**Table of birefringence and density for crystals of space group P6_3mc**

We now look at 11 crystals of space group P6_3mc. Their birefringence and density, as given below, come from r2SCAN calculations carried out in the unnamed plane-wave code.

```
crystal  birefringence, extraordinary less ordinary index  density (g/cm³)
YAlCO                                               -0.34             4.46
Al2BN3                                              -0.03             3.29
ScAl2N3                                             -0.01             3.34
HfGeO4                                               0.00             3.46
TiGeO4                                               0.00             2.27
MgS                                                  0.00             2.06
ZnS                                                  0.01             4.13
Al2GaN3                                              0.04             4.27
SiC                                                  0.05             3.22
CuSeCN                                               0.44             3.58
CuCSN                                                0.56             2.98
```

In this table, the birefringence and the density show no clear relation to each other.